**Minimum optical phonon frequency and formation energy of crystals of three elements**

For 14 crystals of three elements, minimum optical phonon frequency and formation energy were calculated with PBEsol using the unnamed code. The results are listed below. Mean atomic mass comes directly from the chemical formula, not from the calculations.

| crystal | structure | min. optical phonon at Γ (cm⁻¹) | formation energy (eV/atom) | mean atomic mass (u) |
|---|---|---|---|---|
| Zr2Nb4C3 | P-3m1 | −36.75 | −0.55 | 65.57 |
| W3MoO12 | Pmm2 | −222.42 | −2.14 | 52.47 |
| SiGeO4 | P2_1 | 61.50 | −2.25 | 27.45 |
| ZnSiPb | P6_3/mmc | −36.85 | 0.47 | 100.22 |
| Ti3Al2W3 | R32 | 70.53 | −0.16 | 93.64 |
| LiLaSi3 | I4mm | −66.41 | −0.40 | 46.02 |
| MgAgN | P6_3/mmc | −140.75 | 0.23 | 48.73 |
| TiIrSi2 | Pmmm | 64.82 | −0.61 | 74.06 |
| WMoO6 | P4/nmm | −426.99 | −2.08 | 46.97 |
| Ti4CN3 | Pmmm | 150.22 | −1.70 | 30.69 |
| ZrNi6Si4 | P-6m2 | 108.92 | −0.75 | 50.52 |
| GaIn3Sb4 | R3m | 28.08 | −0.07 | 112.65 |
| GaAlN2 | P-4m2 | 251.59 | −1.01 | 31.18 |
| MgCoO2 | R-3m | 222.84 | −1.67 | 28.81 |

ZnSiPb has the highest formation energy, 0.47 eV/atom, and SiGeO4 the lowest, −2.25 eV/atom. The table shows a tendency for mean atomic mass to be higher where formation energy is higher. Compare LiLaSi3 and W3MoO12: LiLaSi3 has the higher formation energy (−0.40 eV/atom, −2.14 eV/atom), yet its mean atomic mass of 46.02 u is lower than that of W3MoO12, 52.47 u. Averaged over the 4 crystals that contain oxygen, formation energy is −2.04 eV/atom. Over the other crystals it is −0.46 eV/atom.

Read negative frequencies in the table as imaginary modes. A structure with an imaginary mode is not stable in the form listed.